VASP calculations at the HSEsol level were carried out for 10 point defects in crystals that contain silicon, and the resulting maximum atomic spin moment and gap between filled and empty levels are tabulated below. All crystal structures had first been relaxed with PBEsol before the values were calculated.

```
crystal,crystal structure,defect,max. spin moment of an atom (μB),gap between filled and empty levels (eV)
TiSi2O6,C222,"Ti vacancy, cell of 35 atoms",0.746,2.44
NbInSi2O8,I-4m2,"Si vacancy (site 2 of 2), cell of 35 atoms",0.729,0.79
Si3N4,I-43d,"Si vacancy, cell of 27 atoms",0.517,1.28
Si3Ge3N8,Pm,6.25% C,0.394,1.92
SiGeN2O,P2_1,12.5% S,0.318,1.45
Si2GeN4,P2_1/m,"Al-doped, cell of 28 atoms",0.268,0.00
Si5GeN8,Pm,10% Al,0.244,0.00
Sc2Si2O7,C2/m,25% Mg,0.212,0.00
Si2GeO6,C2,"In-doped, cell of 36 atoms",0.174,0.00
LuNbSi2O8,I-4m2,"Ga-doped, cell of 36 atoms",0.087,0.00
```

The maximum atomic spin moment is mostly larger where the gap between filled and empty levels is larger. This tendency is not followed by Si3Ge3N8 with 6.25% C and the Si vacancy in NbInSi2O8. Although Si3Ge3N8 with 6.25% C has the larger gap between filled and empty levels (1.92 eV against 0.79 eV), its maximum atomic spin moment is smaller (0.394 μB against 0.729 μB).